Crystals of space group P4_2/mnm: calculated band gap and volume per atom

Listed below are 8 crystals of space group P4_2/mnm, each with its band gap and volume per atom as calculated with PBE in VASP.

| crystal | band gap (eV) | volume per atom (Å³) |
|---|---|---|
| CdTe | 0.70 | 38.25 |
| AlN | 3.75 | 11.06 |
| Si2Ge3 | 0.00 | 24.88 |
| SiC | 2.17 | 10.95 |
| AlP | 1.79 | 21.89 |
| Ca | 0.00 | 42.16 |
| BN | 4.75 | 6.23 |
| GaN | 1.74 | 12.31 |

- Where the volume per atom is larger, the band gap is usually smaller.
- For CdTe, the volume per atom of 38.25 Å³ exceeds the 24.88 Å³ of Si2Ge3, yet its band gap is larger, 0.70 eV against 0.00 eV, contrary to the trend.
- Going down the group in the series BN 4.75 eV, AlN 3.75 eV, GaN 1.74 eV, the band gap decreases throughout.
- Splitting the table, the 3 crystals that contain nitrogen average 3.41 eV in band gap, and the rest 0.93 eV.

As a rule, PBE gives band gaps that are smaller than measured ones. PBE usually gives volumes slightly larger than measured, and so densities slightly too low.